## Elastic constant C44, shear modulus and longitudinal speed of sound of crystals that contain indium

Let us work through a set of 12 crystals that contain indium. Their elastic constant C44, shear modulus and longitudinal speed of sound were calculated with UPET 0.3.1 at the PET-OMat-S level and are listed below.

| crystal | structure | C44 (GPa) | shear modulus (GPa) | longitudinal speed of sound (km/s) |
|---|---|---|---|---|
| ZrInAuPd | P4mm | 12 | 21 | 3.3 |
| In4NiCu7 | P-3m1 | 16 | 19 | 3.8 |
| In2BSb2As | I-4m2 | 35 | 25 | 3.9 |
| In3As2P | P3m1 | 24 | 28 | 4.2 |
| In7As3P4 | R3m | 25 | 29 | 4.3 |
| AlIn5As3P3 | P3m1 | 26 | 30 | 4.5 |
| CuInS2 | I-42d | 36 | 25 | 4.6 |
| Nb6AlIn | Pm-3 | 11 | 19 | 4.6 |
| Mn6InSn | P-6m2 | 52 | 54 | 4.7 |
| Al2Ga2InP5 | R3m | 39 | 44 | 6.1 |
| YAl2InN4 | P-42m | 64 | 59 | 6.8 |
| InAlN2 | P-4m2 | 109 | 80 | 6.9 |

Now compare shear modulus with elastic constant C44. On the whole, the crystals with a higher shear modulus are also the ones whose elastic constant C44 is higher. Compare In7As3P4 and CuInS2. In7As3P4 has the higher shear modulus, 29 GPa against 25 GPa. But its elastic constant C44, 25 GPa, is lower than the 36 GPa of CuInS2. The elastic constant C44 ranges from 11 GPa for Nb6AlIn up to 109 GPa for InAlN2.